Below are ionisation energy, electron affinity and minimum direct gap of 6 films that contain tellurium. They come from LDA calculations run in PySCF. These calculations start from structures already relaxed with r2SCAN.

```
crystal         crystal structure    film  ionisation energy (eV)  electron affinity (eV)  minimum direct gap (eV)
GeTe(11-20)                   R3m   6.3 Å                     5.3                     4.7                     0.70
Ge2TeSe(010)                   Cm   4.0 Å                     5.0                     4.2                     1.19
CdTe(10-10)              wurtzite  11.9 Å                     5.5                     4.3                     1.20
PdTeSe(11-20)                P3m1   3.9 Å                     4.8                     4.2                     0.85
Cd2TeSe(11-20)               P3m1   8.9 Å                     5.8                     4.4                     1.41
InBiTe2(11-20)               R-3m   9.0 Å                     4.4                     4.2                     0.43
```

On the whole, the ionisation energy follows the minimum direct gap upward. The tendency does not hold for Ge2TeSe(010) and GeTe(11-20). Ge2TeSe(010) has a larger minimum direct gap (1.19 eV vs. 0.70 eV). Its ionisation energy is nonetheless lower (5.0 eV vs. 5.3 eV).